This table gives calculated values of maximum gap near the Fermi level and maximum atomic spin moment for 9 point defects in crystals that contain selenium. The calculations were done with r2SCAN+D3(BJ) in the unnamed plane-wave code. Note for beginners: the structures were not relaxed with the same method. That step was done beforehand with r2SCAN.

| crystal | crystal structure | defect | max. gap near the Fermi level (eV) | max. spin moment of an atom (μB) |
|---|---|---|---|---|
| CdSe | wurtzite | C-doped, cell of 36 atoms | 0.36 | 0.97 |
| In4SeS5 | C2 | Cd-doped, cell of 40 atoms | 0.75 | 0.14 |
| GeSnSeS3 | P1 | Br-doped, cell of 36 atoms | 0.79 | 0.16 |
| Zn4CdTe4Se | Imm2 | Sb-doped, cell of 50 atoms | 0.84 | 0.34 |
| Mg2ZnSe2S | I-4m2 | 11.1% As | 0.92 | 0.33 |
| VSeO4 | P2_1/c | Se vacancy, cell of 47 atoms | 0.98 | 0.70 |
| Zn5Be2Se3S4 | R3m | Zn interstitial, cell of 57 atoms | 1.00 | 0.00 |
| MgSe | zinc blende | Mo-doped, cell of 54 atoms | 1.07 | 2.91 |
| CaSeO4 | I4_1/a | H-doped, cell of 24 atoms | 1.64 | 0.43 |

Of the crystals in the table, H-doped CaSeO4 has the largest maximum gap near the Fermi level, at 1.64 eV, and C-doped CdSe has the smallest, at 0.36 eV. There is no clear link between the maximum gap near the Fermi level and the maximum atomic spin moment among these crystals.